**Crystals that contain aluminium and their calculated densities of states near the Fermi level**

Below are calculated values of the densities of states near the Fermi level for 10 crystals that contain aluminium, obtained with LDA in CP2K. We took structures that had already been relaxed with PBEsol. The mean atomic mass needs no calculation, as it follows from the formula alone.

```
crystal      structure  mean atomic mass (u)  DOS within 0.2 eV of the Fermi level (states/eV per atom)
AlGa2AsN4        P-42m                  37.2                                                       0.15
ZnAl3C3            R3m                  26.1                                                       0.45
Al2GaSbN4        P-42m                  37.7                                                       0.31
AlInSbAs           R3m                  84.6                                                       0.45
Al2CoNi         P4/mmm                  42.9                                                       0.60
Al2In2SbAs5        R3m                  78.0                                                       0.28
Ti2AlCu         I4/mmm                  46.6                                                       1.16
TiAl4Ag2Mo      P4/mmm                  58.4                                                       0.66
VAl3            I4/mmm                  33.0                                                       0.26
TiAlN2            P3m1                  25.7                                                       0.58
```

The density of states near the Fermi level is highest for Ti2AlCu (1.16 states/eV per atom) and lowest for AlGa2AsN4 (0.15 states/eV per atom). No consistent trend links the density of states near the Fermi level to the mean atomic mass in these data. Averaged over the 3 crystals that contain titanium, the density of states near the Fermi level is 0.80 states/eV per atom, whereas the remaining crystals average 0.36 states/eV per atom.